**Results for films that contain indium: mean nearest-neighbour distance and band gap**

Listed below are the mean nearest-neighbour distance and band gap of 9 films that contain indium, each computed at the PBEsol level with VASP.

```
crystal           crystal structure                    film  mean nearest-neighbour distance (Å)  band gap (eV)
In5Sb2As3(100)                I-4m2                   4.4 Å                                2.652          0.914
InPd(110)                 CsCl type                  13.8 Å                                2.766          0.000
InCuO2(10-10)                  R-3m                   5.7 Å                                1.860          0.000
Ga3In2SbAs4(100)              I-4m2                   4.2 Å                                2.479          0.592
AlGaInP3(010)                  Imm2                   5.9 Å                                2.389          0.331
Al6In4Ni5(100)                    –  8 Å, In at the surface                                2.504          0.000
AlInSbAs(11-20)                P3m1                  10.8 Å                                2.544          0.894
InTe(100)                      C2/m                  11.5 Å                                2.946          0.000
In3Ag2(0001)                  P-3m1                  11.7 Å                                2.865          0.000
```

Among these crystals, the mean nearest-neighbour distance reached its maximum of 2.946 Å for InTe(100) and its minimum of 1.860 Å for InCuO2(10-10). Within this table, the mean nearest-neighbour distance could not be predicted from the band gap.